## Calculated minimum direct gap, density and mean nearest-neighbour distance for crystals of space group Immm

This entry covers 7 crystals of space group Immm. Their minimum direct gap, density and mean nearest-neighbour distance come from PBEsol calculations run in Quantum ESPRESSO.

| crystal | minimum direct gap (eV) | density (g/cm³) | mean nearest-neighbour distance (Å) |
|---|---|---|---|
| Ca2MgS3 | 3.06 | 2.68 | 2.694 |
| BaSr4O5 | 2.44 | 5.34 | 2.545 |
| Li5BrCl4 | 5.50 | 2.51 | 2.523 |
| Hf2TeN2 | 0.82 | 9.01 | 2.293 |
| CsO | 1.83 | 4.91 | 2.192 |
| Sc2BN3 | 1.18 | 4.14 | 1.961 |
| GaO | 1.82 | 5.31 | 1.952 |

Of all the crystals listed, Li5BrCl4 comes out with the largest minimum direct gap (5.50 eV), while Hf2TeN2 has the smallest (0.82 eV). A larger minimum direct gap tends to come with a lower density in this table. BaSr4O5 does not fit this tendency. Its minimum direct gap is larger than that of Sc2BN3 (2.44 eV against 1.18 eV), yet its density is higher (5.34 g/cm³ against 4.14 g/cm³).